For this part of the report, 9 crystals of four elements were calculated with PBEsol in VASP, and their density and effective electron mass are given in the table.

| crystal | structure | density (g/cm³) | electron mass (mₑ) |
|---|---|---|---|
| LaTaN2O | Fmmm | 9.4 | 0.34 |
| HfCd2SnO6 | P4/m | 8.2 | 0.21 |
| LaScAl2O6 | Imm2 | 5.4 | 1.60 |
| AlGa4BN6 | Cm | 5.4 | 0.26 |
| AlGaInAs3 | Pc | 4.9 | 0.03 |
| CsRbPdCl6 | F-43m | 3.6 | 0.78 |
| Mg2ZrTiO6 | I4mm | 3.5 | 0.51 |
| Ca2SiSnP4 | I-4 | 3.1 | 0.63 |
| KNa3Br2O | Immm | 2.8 | 0.33 |

The density and the effective electron mass did not appear to be related in any clear way. The highest density in the table was found for LaTaN2O, at 9.4 g/cm³, while the lowest density was that of KNa3Br2O, at 2.8 g/cm³. Whether each of these crystals can be made was not shown by these calculations, and a few of them exist only on paper.